# Volume per atom and density of crystals of space group R3m

We calculated the volume per atom and density of 10 crystals of space group R3m with rVV10, using VASP, and collected the results in the table. The formula alone determines the mean atomic mass, so that column is not a result of the calculations.

```
crystal,volume per atom (Å³),density (g/cm³),mean atomic mass (u)
InBiTe3,34.614,6.779,141.3
HfGeN2,13.769,8.416,69.8
GeBi2Te2S2,29.684,6.472,115.7
InBiSe3,28.352,6.568,112.1
AlGaSbN,19.745,4.888,58.1
GaInSbN,21.349,6.229,80.1
InBiTe2Se,32.505,6.723,131.6
Au2Bi2PNCl2,24.968,7.713,116.0
ZnSnTeSe,29.767,5.448,97.7
ZrHfN2,15.343,8.056,74.4
```

There is a clear tendency in the table. Crystals whose volume per atom is larger usually have a mean atomic mass that is higher. One pair that goes against it is ZnSnTeSe (volume per atom 29.767 Å³, mean atomic mass 97.7 u) and Au2Bi2PNCl2 (volume per atom 24.968 Å³, mean atomic mass 116.0 u). ZnSnTeSe has the larger volume per atom, yet its mean atomic mass is lower. Take the 5 crystals that contain nitrogen. Their mean volume per atom is 19.035 Å³, against 30.984 Å³ for the others.